Calculated values, PET-MAD-S 1.6 in UPET: density and mean nearest-neighbour distance for 9 crystals that contain oxygen, one row per crystal.

```
crystal,structure,density (g/cm³),mean nearest-neighbour distance (Å)
Ti2O3,R-3m,2.009,1.82
P2O3,P4_2/mcm,3.380,2.03
Na4SnO4,P-1,3.420,2.12
ScInB2O6,R-3,4.497,1.53
VCoO4,Cmmm,5.336,1.87
WMoO6,P4/nmm,5.538,1.80
Zr2HfTiO8,Amm2,6.780,2.00
SnO2,P4_2/mnm,6.904,2.06
ZrTi2Pb3O9,Pmm2,7.798,2.02
```

ZrTi2Pb3O9 has the highest density in the table (7.798 g/cm³), and Ti2O3 has the lowest density (2.009 g/cm³). Sorting by the density does not bring the mean nearest-neighbour distance into any recognisable order.